# Volumes per atom of crystals of space group R-3m

For this table I ran SIESTA with PBE on 14 crystals of space group R-3m and took their volumes per atom from the output. The mean atomic mass I list is simply worked out from the formula of each crystal.

| crystal | mean atomic mass (u) | volume per atom (Å³) |
|---|---|---|
| Li3Ni3CuO8 | 25.9 | 9.265 |
| Co3NiSi8 | 38.3 | 13.055 |
| Ni3O2 | 41.6 | 11.239 |
| BaCaF4 | 42.2 | 16.901 |
| NiCu | 61.1 | 11.228 |
| LiBiS2 | 70.0 | 21.892 |
| NiRu | 79.9 | 12.594 |
| Cu2SbBr | 82.2 | 19.901 |
| Zn4Ag3Pd | 86.4 | 15.855 |
| InNi | 86.8 | 16.429 |
| BaGaAg2 | 105.7 | 27.366 |
| InCd2Ag4Pd | 109.7 | 18.937 |
| Sb | 121.8 | 32.114 |
| Au4Pt | 196.6 | 17.416 |

Of all the crystals here, Sb has the largest volume per atom, 32.114 Å³, and Li3Ni3CuO8 the smallest volume per atom, 9.265 Å³. There is a loose tendency for crystals with a higher mean atomic mass to have a larger volume per atom too.

I'd point out InNi and LiBiS2 as a counterexample. InNi has a mean atomic mass of 86.8 u and LiBiS2 one of 70.0 u, while their volumes per atom are 16.429 Å³ and 21.892 Å³, so the volume per atom of InNi is smaller. NiCu is another exception: its mean atomic mass is higher than that of Co3NiSi8 (61.1 u against 38.3 u), yet its volume per atom is smaller (11.228 Å³ against 13.055 Å³). For the 6 crystals that contain nickel I get a mean volume per atom of 12.302 Å³, against 21.298 Å³ for all the others.